Crystals of space group P6_3/mmc that contain oxygen: calculated band gaps

This memo covers 16 crystals of space group P6_3/mmc that contain oxygen. Their band gaps come from PBEsol calculations run in FLEUR and are given in the table that follows. Keep in mind that the geometries come from an earlier relaxation with r2SCAN. The mean atomic mass in the table is not a calculated result. It follows directly from the formula.

| crystal | mean atomic mass (u) | band gap (eV) |
|---|---|---|
| LiO | 11.47 | 2.13 |
| LiScO2 | 20.97 | 3.75 |
| ScAlO3 | 23.99 | 3.97 |
| ScGaO3 | 32.54 | 2.86 |
| YAlO3 | 32.78 | 3.59 |
| CuScO2 | 35.12 | 2.32 |
| Zn4AlGaO7 | 36.17 | 1.17 |
| AlInO3 | 37.96 | 2.28 |
| Zn2AlInO5 | 39.17 | 1.60 |
| Zn4AlInO7 | 39.64 | 1.24 |
| RbScO2 | 40.61 | 0.86 |
| ScInCd2O5 | 51.62 | 0.87 |
| YInCd2O5 | 56.50 | 0.97 |
| CdO | 64.20 | 0.00 |
| ScAuO2 | 68.48 | 1.83 |
| BaO | 76.66 | 2.15 |

In most rows, a larger band gap is paired with a lower mean atomic mass. Treat this as a tendency, not a rule. When BaO and Zn4AlGaO7 are compared, the tendency is reversed: BaO has the larger band gap, 2.15 eV against 1.17 eV, yet its mean atomic mass is higher, 76.66 u against 36.17 u. For the 3 crystals that contain cadmium, the mean band gap comes to 0.61 eV. For all others it comes to 2.29 eV.